### Results for crystals that contain cobalt: net spin moments per atom

Using SIESTA with vdW-DF-cx, we computed net spin moments per atom for 9 crystals that contain cobalt. The values follow. All crystal structures had been relaxed with r2SCAN before these calculations. The column of mean atomic mass needs no calculation, since the formula fixes it.

| crystal | net moment per atom (μB) | mean atomic mass (u) |
|---|---|---|
| FeCo3 (Cu3Au type) | 1.8 | 58 |
| Sr2CoWO6 (Fm-3m) | 0.3 | 51 |
| Al2CoO4 (spinel) | 0.4 | 25 |
| Co2Ni (Cm) | 1.3 | 59 |
| CoNiB (Fmmm) | 0.2 | 43 |
| FeCo3Ni4B4 (Amm2) | 0.4 | 43 |
| Ga2CoO4 (spinel) | 0.4 | 37 |
| Fe2CoO4 (spinel) | 1.3 | 34 |
| V2CoO4 (spinel) | 0.8 | 32 |

In this set, the net spin moment per atom does not follow the mean atomic mass in any clear way. For the 3 entries that contain iron, the mean net spin moment per atom comes to 1.2 μB, compared with 0.6 μB for the rest.